### Table of density of states near the Fermi level, net spin moment per atom and work function for films that contain iron

Listed here are 8 films that contain iron with their density of states near the Fermi level, net spin moment per atom and work function. I obtained every value from LDA calculations run in Quantum ESPRESSO 7.5. Structural relaxation was done separately, with PBE, before these runs.

```
crystal          crystal structure                     film  DOS within 0.2 eV of the Fermi level (states/eV per atom)  net moment per atom (μB)  work function (eV)
FeCo2(0001)              CdI2 type                   12.3 Å                                                        1.3                      1.94               5.299
Fe2CoAu(110)                  Pmmm                    4.3 Å                                                        1.2                      1.90               5.163
Fe5Ru2(001)                      –  10 Å, Ru at the surface                                                        1.1                      1.79               5.043
FeTc(0001)                       –   9 Å, Fe at the surface                                                        1.9                      1.42               4.822
FeNi2(110)                  I4/mmm                    8.9 Å                                                        1.0                      1.35               5.007
FeNi3(111)              Cu3Au type                   10.2 Å                                                        0.9                      1.22               5.383
MnFeNi4Si2(110)                  –   8 Å, Fe at the surface                                                        0.9                      0.94               5.011
AlFe(110)                CsCl type                   10.2 Å                                                        1.1                      0.60               4.803
```

As a rule, a higher density of states near the Fermi level goes with a larger net spin moment per atom in this table, with some exceptions. The tendency does not hold for FeTc(0001) and Fe2CoAu(110). Although FeTc(0001) has the higher density of states near the Fermi level, 1.9 states/eV per atom compared with 1.2 states/eV per atom, its net spin moment per atom of 1.42 μB is smaller than the 1.90 μB of Fe2CoAu(110). The net spin moment per atom is largest for FeCo2(0001) and smallest for AlFe(110).